The table lists 12 crystals that contain magnesium with their density, band gap and mean nearest-neighbour distance. All values come from r2SCAN calculations run in VASP.

| crystal | density (g/cm³) | band gap (eV) | mean nearest-neighbour distance (Å) |
|---|---|---|---|
| MgZrO3 (R3c) | 4.74 | 5.281 | 2.041 |
| MgS (P6_3mc) | 2.07 | 4.156 | 2.446 |
| MgZnO2 (Pmn2_1) | 4.27 | 2.382 | 1.966 |
| BaCaMg4P4 (P2/m) | 2.83 | 1.575 | 2.684 |
| Mg2ZrPbO6 (Fm-3m) | 5.26 | 1.360 | 2.216 |
| MgAg2SnTe4 (I-42m) | 5.37 | 0.376 | 2.787 |
| Mg5Cd (P-62m) | 2.99 | 0.000 | 3.103 |
| MgAg2GeSe4 (Aem2) | 4.99 | 0.000 | 2.467 |
| BaLi4MgSi2 (Pmm2) | 2.42 | 0.000 | 2.703 |
| MgTl (CsCl type) | 7.92 | 0.000 | 3.146 |
| MgZn2 (cubic Laves) | 5.36 | 0.000 | 2.718 |
| Mg3Cd (P6_3/mmc) | 3.62 | 0.000 | 3.089 |

In the table, MgTl has the highest density. That value is 7.92 g/cm³. At the other end sits MgS, with 2.07 g/cm³. For these crystals, the density and the band gap show no clear link.